# Selected crystals that contain nickel and their calculated net spin moments per atom

Listed below are 9 crystals that contain nickel together with their net spin moments per atom. These quantities were computed with PBEsol, and the calculations were run in Quantum ESPRESSO. The mean atomic mass follows from the formula of each compound and is included for reference, not as a calculated result.

<table>
<tr><th>crystal</th><th>structure</th><th>mean atomic mass (u)</th><th>net moment per atom (μB)</th></tr>
<tr><td>Fe4Ni</td><td>I4/mmm</td><td>56</td><td>2.207</td></tr>
<tr><td>Co2Ni3</td><td>Immm</td><td>59</td><td>1.048</td></tr>
<tr><td>MnInNiAu</td><td>P4/nmm</td><td>106</td><td>1.017</td></tr>
<tr><td>Mn2CoNi12Pt</td><td>I4/mmm</td><td>67</td><td>1.008</td></tr>
<tr><td>FeNi4Pd</td><td>P-3m1</td><td>66</td><td>0.915</td></tr>
<tr><td>CoNiCu4</td><td>R-3m</td><td>62</td><td>0.269</td></tr>
<tr><td>MgCr2NiO8</td><td>C2/m</td><td>26</td><td>0.167</td></tr>
<tr><td>Al4Ni15Ge</td><td>P4/mmm</td><td>53</td><td>0.147</td></tr>
<tr><td>Al3CoNiIr</td><td>P3m1</td><td>65</td><td>0.021</td></tr>
</table>

The mean atomic mass does not follow the net spin moment per atom in any recognizable way across the crystals listed. The values of the net spin moment per atom span the interval between 0.021 μB, found for Al3CoNiIr, and 2.207 μB, found for Fe4Ni. With net spin moments per atom of 1.017 μB and 1.008 μB, MnInNiAu and Mn2CoNi12Pt are nearly alike in this respect. Their mean atomic masses, however, are 106 u and 67 u respectively.